Calculated density of states near the Fermi level and work function for films that contain zirconium

For 9 films that contain zirconium, the density of states near the Fermi level and work function were calculated at the r2SCAN level using VASP. The results are collected in the following table.

| crystal | crystal structure | film | DOS within 0.2 eV of the Fermi level (states/eV per atom) | work function (eV) |
|---|---|---|---|---|
| Zr2TaSiC4(11-20) | P3m1 | 8.5 Å | 0.26 | 3.19 |
| Zr2TaC3(10-10) | P-3m1 | 11.2 Å | 0.32 | 3.57 |
| ZrTa2C3(001) | I4/mmm | 13.5 Å | 0.33 | 3.66 |
| ZrAl2(10-10) | P6_3/mmc | 9.1 Å | 0.53 | 3.78 |
| Zr2Ir(101) | I4/mcm | 6.4 Å | 1.04 | 3.83 |
| Zr3AlIn2(110) | P4/mmm | 8.7 Å | 0.94 | 3.86 |
| Zr2Cu(110) | I4/mmm | 6.8 Å | 1.25 | 3.87 |
| Zr2TaGe2(100) | P4/mbm | 3.5 Å | 1.26 | 3.95 |
| ZrAg(110) | P4/nmm | 9.7 Å | 0.71 | 4.17 |

The largest work function in the table belongs to ZrAg(110), with 4.17 eV. The smallest belongs to Zr2TaSiC4(11-20), with 3.19 eV. In general, the larger the work function, the higher the density of states near the Fermi level, although the trend is not strict.

An exception: ZrAg(110) has a larger work function than Zr2Ir(101) (4.17 eV and 3.83 eV), but the density of states near the Fermi level of ZrAg(110), 0.71 states/eV per atom, is lower than that of Zr2Ir(101), 1.04 states/eV per atom. For the 3 entries that contain carbon, the work function averages 3.47 eV. For all other entries it averages 3.91 eV.